For 7 crystals of space group P4/nmm, the table gives the band gap, volume per atom and effective electron mass. The calculations used rev-vdW-DF2 as implemented in Quantum ESPRESSO. Mean atomic masses are taken from the formulas, not from the calculations.

| crystal | mean atomic mass (u) | band gap (eV) | volume per atom (Å³) | electron mass (mₑ) |
|---|---|---|---|---|
| TlF | 112 | 2.89 | 21.63 | 0.356 |
| BaGeBr4 | 88 | 2.29 | 31.59 | 0.400 |
| BaGeCl4 | 59 | 2.93 | 26.72 | 0.495 |
| BaPbF4 | 70 | 4.15 | 17.69 | 0.610 |
| SrPbF4 | 62 | 4.19 | 16.46 | 0.649 |
| CaPbF4 | 54 | 4.17 | 15.73 | 0.661 |
| BaGeF4 | 48 | 4.00 | 16.01 | 0.694 |

Where the volume per atom is larger, the effective electron mass is usually smaller. Compare BaGeBr4 and TlF. The volume per atom is 31.59 Å³ for BaGeBr4 and 21.63 Å³ for TlF. The effective electron mass of BaGeBr4, 0.400 mₑ, is nevertheless larger than that of TlF, 0.356 mₑ. The mean volume per atom is 16.63 Å³ over the 3 crystals that contain lead and 23.99 Å³ over the remaining ones. The largest volume per atom in the table is that of BaGeBr4, 31.59 Å³. The smallest is that of CaPbF4, 15.73 Å³. The volume per atom increases steadily down the group (BaGeF4 16.01 Å³, BaGeCl4 26.72 Å³, BaGeBr4 31.59 Å³).